Calculated effective electron mass, effective hole mass and minimum direct gap for crystals of four elements

The table below covers 19 crystals of four elements. The effective electron mass, effective hole mass and minimum direct gap in it were calculated with LDA, using SIESTA 5.4.2. The structures weren't relaxed again. They had been relaxed with PBE before. Unlike the other values, the mean atomic mass doesn't come from a calculation. The formula fixes it.

| crystal | electron mass (mₑ) | hole mass (mₑ) | mean atomic mass (u) | minimum direct gap (eV) |
|---|---|---|---|---|
| YMg4NbO8 (I-4) | 0.517 | 3.71 | 29.07 | 3.018 |
| Al4Sb2AsP (P1) | 0.143 | 0.21 | 57.17 | 0.642 |
| KScSn2O6 (Amm2) | 0.197 | 1.63 | 41.75 | 1.308 |
| KSn2BiO6 (Amm2) | 0.302 | 1.63 | 58.15 | 1.337 |
| HgSnPb4Se6 (P-3m1) | 0.128 | 0.23 | 135.16 | 0.323 |
| BaZrAl2O6 (P4/mmm) | 0.601 | 0.80 | 37.85 | 2.037 |
| ScInCdO4 (Imma) | 0.245 | 2.18 | 48.03 | 1.777 |
| YScAlN3 (I4mm) | 0.196 | 0.39 | 33.81 | 0.455 |
| YAlGaN3 (P3m1) | 0.226 | 1.03 | 37.94 | 2.001 |
| Li2Zn2AsP (R3m) | 0.072 | 0.15 | 41.76 | 0.869 |
| SrAg4PbO4 (C2) | 0.719 | 1.43 | 79.03 | 1.929 |
| Al6Sb2As3P (P3m1) | 0.129 | 0.25 | 55.10 | 0.319 |
| ScAlGaN3 (P3m1) | 0.286 | 0.76 | 30.61 | 2.620 |
| Cs2GePbCl6 (P4/mmm) | 0.265 | 0.16 | 75.84 | 1.281 |
| CdSi2SnO7 (C2) | 0.356 | 1.97 | 36.30 | 2.572 |
| Al5GaSb2As4 (P1) | 0.075 | 0.16 | 62.32 | 0.774 |
| ZrSi4GeN8 (Pm) | 0.809 | 1.17 | 27.73 | 2.465 |
| AlInB2N4 (R3m) | 0.449 | 0.85 | 27.43 | 0.962 |
| LiPC2O6 (R32) | 2.095 | 3.17 | 15.79 | 2.689 |

There's a tendency here. Where the minimum direct gap is larger, the effective hole mass is usually larger as well. Against the trend, ScAlGaN3 has a larger minimum direct gap than KScSn2O6, 2.620 eV against 1.308 eV, and an effective hole mass that is smaller, 0.76 mₑ against 1.63 mₑ. The effective hole mass spans from 0.15 mₑ for Li2Zn2AsP up to 3.71 mₑ for YMg4NbO8. The 8 crystals that contain oxygen have a mean effective hole mass of 2.06 mₑ, and the rest have one of 0.49 mₑ.